**Minimum direct gap and ionisation energy of films with (110) faces**

This table brings together 10 films with (110) faces and reports their minimum direct gap and ionisation energy, which we compute with LDA in SIESTA 5.4.2. A prior relaxation with PBE supplies the crystal structures for these calculations.

| crystal | crystal structure | film | minimum direct gap (eV) | ionisation energy (eV) |
|---|---|---|---|---|
| Sc2Si2O7(110) | C2/m | 10.2 Å | 4.006 | 7.394 |
| ZnBeO2(110) | I-42d | 9.1 Å | 2.850 | 6.761 |
| SiGe2Sn(110) | I-42d | 4.2 Å, H-capped | 2.038 | 5.089 |
| AlAs(110) | zinc blende | 18.2 Å | 1.513 | 5.414 |
| In2Ge2O7(110) | C2/m | 5.3 Å | 1.416 | 7.561 |
| GeSe2(110) | I-42d | 10.7 Å | 1.337 | 6.092 |
| GaSb(110) | zinc blende | 8.8 Å | 0.824 | 4.648 |
| Na2LiGaAs2(110) | Cmce | 13.9 Å | 0.680 | 4.135 |
| MgSnAs2(110) | I-42d | 6.5 Å | 0.562 | 5.238 |
| Si(110) | Ia-3 | 11.8 Å, H-capped | 0.162 | 4.493 |

Si(110) has the smallest minimum direct gap of the set and Sc2Si2O7(110) the largest, with 0.162 eV and 4.006 eV. Crystals with a higher ionisation energy tend to have a larger minimum direct gap as well. Compare GeSe2(110) with SiGe2Sn(110): the ionisation energy of GeSe2(110), 6.092 eV, exceeds that of SiGe2Sn(110), 5.089 eV, yet the minimum direct gap of GeSe2(110), 1.337 eV, is smaller than the 2.038 eV of SiGe2Sn(110). A mean minimum direct gap of 2.757 eV characterizes the 3 crystals that contain oxygen, while the remaining crystals average 1.017 eV.